### Values of density of states near the Fermi level and density across crystals that contain oxygen

For this entry we calculated the density of states near the Fermi level and density of 10 crystals that contain oxygen, using LDA as implemented in CP2K 2026.2. Unlike the other columns, the mean atomic mass is simply worked out from the formula.

| crystal | structure | mean atomic mass (u) | DOS within 0.2 eV of the Fermi level (states/eV per atom) | density (g/cm³) |
|---|---|---|---|---|
| MnO2 | Pnnm | 28.98 | 0.24 | 5.487 |
| IN2O | R-3m | 42.73 | 0.45 | 4.735 |
| Si6O | P-31m | 26.36 | 0.34 | 3.271 |
| Zn2CdSnO4 | P3m1 | 53.23 | 0.11 | 6.350 |
| Sn6O | P-31m | 104.04 | 0.53 | 7.487 |
| CO2 | fluorite | 14.67 | 0.56 | 3.489 |
| La3InO | Pm-3m | 109.51 | 0.54 | 7.269 |
| BiO2 | P4_2/mnm | 80.33 | 0.36 | 8.781 |
| GaCuO2 | P4mm | 41.32 | 0.34 | 5.923 |
| InCuSn2O6 | Amm2 | 51.18 | 0.31 | 6.503 |

No crystal in the table has a density of states near the Fermi level above that of CO2 (0.56 states/eV per atom) or below that of Zn2CdSnO4 (0.11 states/eV per atom). Plotting the mean atomic mass against the density of states near the Fermi level for this set gives no clear pattern.